Crystals that contain tellurium: density and mean nearest-neighbour distance

Calculated here with PET-OMat-S in UPET: density and mean nearest-neighbour distance of 10 crystals that contain tellurium, one row per crystal. Mean atomic mass comes from the chemical formula, not from the calculations.

\begin{tabular}{lrrr}
\hline
crystal & mean atomic mass (u) & density (g/cm³) & mean nearest-neighbour distance (Å) \\
\hline
Cd4Te2SeS (Amm2) & 102.0 & 5.29 & 2.6912 \\
Zn2Cd2TeS3 (P3m1) & 72.4 & 4.76 & 2.4830 \\
Ge3PbTe4 (R3m) & 116.9 & 6.22 & 2.8742 \\
Ta3Te4 (C2/m) & 150.5 & 10.37 & 2.7928 \\
Mg3HgTe2S2 (P3m1) & 74.1 & 4.24 & 2.5967 \\
Mg4Te3S (P-4m2) & 64.0 & 3.40 & 2.7000 \\
Bi4Te3 (R-3m) & 174.1 & 8.10 & 3.1289 \\
Pb2TeS (P-4m2) & 143.5 & 5.65 & 2.9492 \\
ZnGa2Te4 (Ama2) & 102.2 & 5.33 & 2.6565 \\
HgPt2Te3 (P-3m1) & 162.3 & 10.51 & 2.7051 \\
\hline
\end{tabular}

At the top of the range sits Bi4Te3, with a mean nearest-neighbour distance of 3.1289 Å. Zn2Cd2TeS3 is at the bottom with 2.4830 Å. Crystals with a larger mean nearest-neighbour distance tend to have a higher mean atomic mass as well, though not in every case. Not every pair follows the tendency. The mean nearest-neighbour distance of Ge3PbTe4 is larger than that of HgPt2Te3 (2.8742 Å versus 2.7051 Å), while its mean atomic mass of 116.9 u is lower than the 162.3 u of HgPt2Te3. Although Cd4Te2SeS and HgPt2Te3 hardly differ in mean nearest-neighbour distance (2.6912 Å versus 2.7051 Å), their mean atomic mass values, 102.0 u and 162.3 u, are clearly different.